## Sheets that contain selenium: calculated band gap, energy above the bulk and layer spacing

For 7 sheets that contain selenium, the band gap, energy above the bulk and layer spacing given below were calculated with r2SCAN+rVV10 using VASP.

| crystal | form | band gap (eV) | energy above the bulk (J/m²) | layer spacing (Å) |
|---|---|---|---|---|
| In2SeS | 2 layers | 1.7 | 0.246 | 8.36 |
| GeSnSeS | 2 layers | 1.1 | 0.432 | 11.17 |
| MoSe2 | 5 layers | 1.1 | 0.368 | 6.55 |
| WMoSe2S2 | 2 layers | 0.9 | 0.410 | 6.43 |
| SiSeS | 2 layers | 0.8 | 0.303 | 6.06 |
| Ge2Sb2Se5 | 2 layers | 0.4 | 0.305 | 16.19 |
| Sb4Te2Se3S | 2 layers | 0.4 | 0.358 | 9.88 |

The energy above the bulk ranges from 0.246 J/m² for In2SeS to 0.432 J/m² for GeSnSeS. Knowing the layer spacing of a crystal in this table says little about its energy above the bulk.